### Results for crystals of space group Cmc2_1 that contain sulfur: mean nearest-neighbour distance, formation energy, density and lattice parameter c

Calculated mean nearest-neighbour distance, formation energy, density and lattice parameter c (method PET-OMat-S, code UPET 0.3.1) are tabulated for 9 crystals of space group Cmc2_1 that contain sulfur.

```
crystal     mean nearest-neighbour distance (Å)  formation energy (eV/atom)  density (g/cm³)  c (Å)
MgZn2Se2S                                2.4243                     −0.9293             4.07  6.634
Na6ZnSe2S2                               2.6592                     −1.0388             2.74  7.114
Mg2ZnSe2S                                2.4429                     −1.1090             3.43  6.622
Cd2HgS3                                  2.5745                     −0.4715             5.46  6.865
Cd3SeS2                                  2.5917                     −0.6386             4.86  6.939
Zn2CdS3                                  2.3959                     −0.7570             4.27  6.463
ZnCd2S3                                  2.4324                     −0.7005             4.46  6.638
Cu2GeSe2S                                2.3285                     −0.2533             5.13  6.441
MgCd2Se2S                                2.5511                     −0.8626             4.42  6.955
```

Of all entries, the formation energy is highest for Cu2GeSe2S, at −0.2533 eV/atom, and lowest for Mg2ZnSe2S, at −1.1090 eV/atom. Crystals with a higher formation energy tend to have a higher density as well.

Compare Na6ZnSe2S2 and Mg2ZnSe2S: formation energy −1.0388 eV/atom and −1.1090 eV/atom, density 2.74 g/cm³ and 3.43 g/cm³. Despite the higher formation energy, Na6ZnSe2S2 has the lower density. Averaged over the 5 crystals that contain zinc, the formation energy is −0.9069 eV/atom, against −0.5565 eV/atom for the rest. Not all of these crystals are necessarily accessible in practice. Some have so far only been computed.